### Point defects in crystals that contain silicon: distance to the site's neighbours and change in volume per atom

The table below lists the distance to the site's neighbours and change in volume per atom of 12 point defects in crystals that contain silicon, calculated with PBE in Quantum ESPRESSO 7.5.

```
crystal    crystal structure                      defect  mean distance to neighbours (Å)  change in volume (%)
TaSiC2                  P3m1                       25% P                             2.29                12.241
Si3GeO8                 Pmmm                    4.17% Cl                             2.15                 6.291
Si4SnC5                 P3m1                       20% B                             2.03                 4.149
Si2GeN4                   P1  In-doped, cell of 28 atoms                             2.05                 3.109
Ti4Si7Ge                  C2                    14.3% Al                             2.88                 2.104
V6Ni16Si7              Fm-3m  Zn-doped, cell of 29 atoms                             2.30                 0.886
W2MoSi6                 Immm  Zn-doped, cell of 27 atoms                             2.65                 0.573
TiSi                    Pnma                      25% Ta                             2.65                 0.534
Si5Ge3Sn2                R3m                    16.7% As                             2.62                 0.428
Hf2SiSnO8              I-4m2   B-doped, cell of 48 atoms                             1.50                −0.737
LaSi                    Cmcm                    6.25% Zr                             3.38                −1.980
Si                   diamond   N-doped, cell of 32 atoms                             2.01                −4.104
```

Plotted against each other, the distance to the site's neighbours and the change in volume per atom of these crystals scatter without a clear trend. The largest distance to the site's neighbours in the set belongs to LaSi with 6.25% Zr (3.38 Å), and the smallest belongs to B-doped Hf2SiSnO8 (1.50 Å). Although Si4SnC5 with 20% B and N-doped Si are almost equal in distance to the site's neighbours (2.03 Å and 2.01 Å), they differ markedly in change in volume per atom (4.149 % and −4.104 %).